Drude plasma energy and product of resistivity and mean free path for a set of elemental crystals

The table below lists the Drude plasma energy and product of resistivity and mean free path of 15 elemental crystals, calculated with PBEsol in FLEUR.

```
crystal,Drude plasma energy (eV),resistivity × mean free path (×10⁻¹⁶ Ω m²)
Ba (bcc),3.033,22.7
Ca (fcc),4.113,11.9
K (bcc),4.225,21.8
Lu (hcp),4.409,9.4
Li (hcp),6.492,9.7
Li (fcc),6.667,9.3
Zr (fcc),6.886,5.7
Pd (fcc),7.442,4.1
Co (fcc),7.538,4.4
W (bcc),7.790,7.9
Co (bcc),7.911,3.9
Mo (bcc),8.818,5.9
Ru (hcp),8.908,4.6
In (I4/mmm),10.728,6.9
Ir (fcc),10.760,3.7
```

A tendency can be observed for the product of resistivity and mean free path to be smaller in crystals whose Drude plasma energy is higher, though not without exceptions. In departs from this tendency: its Drude plasma energy is higher than that of Pd (10.728 eV against 7.442 eV), yet its product of resistivity and mean free path is larger (6.9 ×10⁻¹⁶ Ω m² against 4.1 ×10⁻¹⁶ Ω m²). The Drude plasma energy ranges from 3.033 eV for Ba to 10.760 eV for Ir.